Given: the volume per atom and band gap of 7 crystals of space group Cm that contain nitrogen, as calculated with PBEsol in VASP 6.6.1.

```
crystal,volume per atom (Å³),band gap (eV)
AlIn6As5N2,23.112,0.00
AlIn5N6,14.568,0.15
MgGe2SnN4,13.323,0.83
Y3AlGa2In2N8,12.048,1.31
Zr2W3MoN6,10.581,0.00
B5P4N,10.328,0.67
CrFeCo2N4,9.362,0.00
```

Sorting by band gap does not sort the crystals by volume per atom in any clear way.

Band gaps calculated with PBEsol are usually smaller than measured ones.